Here we have 10 films that contain barium, and for each of them the band gap and surface energy as calculated with PBEsol. The calculations were run in VASP 6.6.1.

```
crystal             crystal structure    film  band gap (eV)  surface energy (J/m²)
BaMn2P2(101)                   I4/mmm  10.8 Å            0.0                   1.36
Ba2CoAg2Se2O2(100)             I4/mmm   6.0 Å            0.0                   0.83
BaTl2(10-10)                 P6_3/mmc  18.2 Å            0.0                   0.82
Ba2Si3Ge(010)                    Imm2   7.1 Å            0.0                   0.82
Ba2ZnO3(001)                     C2/c  18.7 Å            2.5                   0.78
BaPb(100)                        Cmcm  10.6 Å            0.0                   0.69
BaLi4P2(110)                 I4_1/amd   6.6 Å            1.1                   0.65
BaH2(100)                        Pnma   9.9 Å            2.5                   0.44
BaSbBr(010)                      Fdd2   5.1 Å            0.9                   0.31
BaCl2(010)                       Pnma   4.7 Å            5.7                   0.19
```

The surface energy and the band gap tend to run against each other. Where the surface energy is higher, the band gap is mostly smaller. Ba2ZnO3(001) does not fit this tendency: its surface energy is higher than that of BaSbBr(010) (0.78 J/m² against 0.31 J/m²), yet its band gap is larger (2.5 eV against 0.9 eV). The surface energy spans from 0.19 J/m² for BaCl2(010) up to 1.36 J/m² for BaMn2P2(101).